Calculated maximum gap near the Fermi level, distance to the site's neighbours and change in volume per atom of point defects in crystals that contain phosphorus

These are my r2SCAN results from VASP 6.6.1 for 10 point defects in crystals that contain phosphorus, listing the maximum gap near the Fermi level, distance to the site's neighbours and change in volume per atom of each.

```
crystal,crystal structure,defect,max. gap near the Fermi level (eV),mean distance to neighbours (Å),change in volume (%)
Al2AsP,Pm,16.7% C,1.26,2.010,-4.37
AlInAsP,Pm,"Mg-doped, cell of 24 atoms",1.47,2.521,-0.79
GaBP2,P-4m2,10% Si,0.65,2.237,-0.78
AlGa4InP6,R3,"Si-doped, cell of 24 atoms",1.59,2.270,-0.55
Ga3B4P7,I-4m2,16.7% Ge,0.30,2.304,-0.34
GaP,zinc blende,6.25% Ge,1.45,2.391,0.32
Ga5BP6,P3m1,"S-doped, cell of 36 atoms",0.82,2.413,0.33
AlGa2InSb3P,Pm,"Ge-doped, cell of 32 atoms",0.34,2.678,0.60
Al5As4P,R3m,"Cd-doped, cell of 30 atoms",1.43,2.605,1.28
Zn2SiGeP4,I-4,"Sn-doped, cell of 32 atoms",1.44,2.474,2.31
```

The distance to the site's neighbours and the change in volume per atom follow each other fairly well: a larger distance to the site's neighbours mostly means a larger change in volume per atom, with some exceptions. I'd point to Mg-doped AlInAsP and Ga3B4P7 with 16.7% Ge as one exception. The distance to the site's neighbours is 2.521 Å for Mg-doped AlInAsP and 2.304 Å for Ga3B4P7 with 16.7% Ge, while the change in volume per atom is -0.79 % for Mg-doped AlInAsP and -0.34 % for Ga3B4P7 with 16.7% Ge, so the change in volume per atom of Mg-doped AlInAsP is smaller despite its larger distance to the site's neighbours. The mean change in volume per atom is -1.29 % among the 3 crystals that contain arsenic, against 0.27 % among those that don't.